## Computed minimum optical phonon frequency and elastic constant C11, crystals that contain molybdenum

For 17 crystals that contain molybdenum, the minimum optical phonon frequency and elastic constant C11 below were calculated with SevenNet-l3i5 in SevenNet.

\begin{tabular}{lrr}
\hline
crystal & min. optical phonon at Γ (cm⁻¹) & C11 (GPa) \\
\hline
CrMoN2 (P4/mmm) & -317.69 & 362.25 \\
NbMo3N4 (Pm-3m) & -277.55 & 540.86 \\
ZrMoN2 (R-3m) & -182.25 & 393.38 \\
NbMoCN (P4/mmm) & -131.38 & 412.78 \\
NiMo6Te8 (R-3) & -114.79 & 47.11 \\
Ta5MoN6 (P-31m) & -93.77 & 542.19 \\
Zr3AlMo2N6 (P3m1) & 12.06 & 358.80 \\
CrW3MoN5 (P3m1) & 22.91 & 499.98 \\
Nb5MoC3N3 (P3m1) & 65.81 & 431.72 \\
FeCu2MoSb2 (P4mm) & 67.09 & 131.97 \\
TiTa2Mo2C5 (I4/mmm) & 70.49 & 462.20 \\
ZrMoS8 (P422) & 76.73 & 88.30 \\
Ti4AlMo2Sn (R-3m) & 79.65 & 178.86 \\
Hf3Mo3Sn2 (R32) & 85.50 & 200.57 \\
TaMoN (P3m1) & 97.61 & 354.16 \\
CrMoCN (P3m1) & 123.17 & 598.75 \\
NbVMo (I4mm) & 153.87 & 234.50 \\
\hline
\end{tabular}

In this table, elastic constant C11 and minimum optical phonon frequency show no clear relation. For the 10 crystals that contain nitrogen, the mean elastic constant C11 is 449.49 GPa. For the rest it is 191.93 GPa. Of these, CrMoCN has the highest elastic constant C11 (598.75 GPa) and NiMo6Te8 the lowest elastic constant C11 (47.11 GPa).

Where a frequency in the table is negative, it is imaginary, so the structure cannot be stable in this form.